# Computed maximum gap near the Fermi level and substitution energy across fluorine-doped crystals

We calculate maximum gap near the Fermi level and substitution energy for 7 fluorine-doped crystals with PBE, using VASP, and list them below.

| crystal | crystal structure | defect | max. gap near the Fermi level (eV) | substitution energy (eV) |
|---|---|---|---|---|
| TiO2 | I4_1/amd | F-doped, +2.4% biaxial strain in the (001) plane, cell of 30 atoms | 2.12 | -0.565 |
| La2O3 | P-3m1 | F-doped, cell of 30 atoms | 3.87 | 0.938 |
| MgAl2O4 | R3m | F-doped, cell of 28 atoms | 3.82 | 2.627 |
| YTaO4 | P2/c | F-doped, cell of 24 atoms | 3.87 | 1.544 |
| Zr2TiGeO8 | Pmmm | F-doped, cell of 36 atoms | 1.47 | -0.560 |
| Mg4Zn3O7 | C2/m | F-doped, cell of 42 atoms | 1.77 | 0.817 |
| Y2O3 | P-3m1 | F-doped, +1% biaxial strain in the (0001) plane, cell of 30 atoms | 3.79 | 1.355 |

As a rule, where the substitution energy is higher, the maximum gap near the Fermi level is larger too. Not every pair follows the rule. The substitution energy of F-doped MgAl2O4 is higher than that of F-doped La2O3, 2.627 eV against 0.938 eV, yet its maximum gap near the Fermi level, 3.82 eV, is smaller than that of F-doped La2O3, 3.87 eV. Each defect is neutral. Atoms removed or added are exchanged with the pure elements.